## Calculated band gaps of crystals of space group R3c

This table gives band gaps for 7 crystals of space group R3c. The values are not measured. They were calculated with BLYP, using Quantum ESPRESSO 7.5. The structures used here are not relaxed with the same method. They were relaxed earlier with PBEsol. Only the mean atomic mass does not come from the calculations. It is computed from the formula.

| crystal | band gap (eV) | mean atomic mass (u) |
|---|---|---|
| ScAlO3 | 4.8 | 24.0 |
| LiNbO3 | 3.5 | 29.6 |
| ZnSnO3 | 1.4 | 46.4 |
| LiTaO3 | 3.8 | 47.2 |
| NaTaO3 | 2.8 | 50.4 |
| Ag3AsO3 | 2.0 | 63.8 |
| NaTaSe3 | 0.7 | 88.2 |

Of all crystals in the table, ScAlO3 has the largest band gap and NaTaSe3 the smallest. The mean atomic mass and the band gap tend to move in opposite directions: a higher mean atomic mass usually goes with a smaller band gap. NaTaO3 and ZnSnO3 do not follow this tendency. NaTaO3 has the higher mean atomic mass (50.4 u against 46.4 u), but its band gap is larger (2.8 eV against 1.4 eV). For ZnSnO3 and LiTaO3, the mean atomic mass is 46.4 u and 47.2 u, respectively, which is nearly the same. The band gap is 1.4 eV and 3.8 eV, which is clearly different.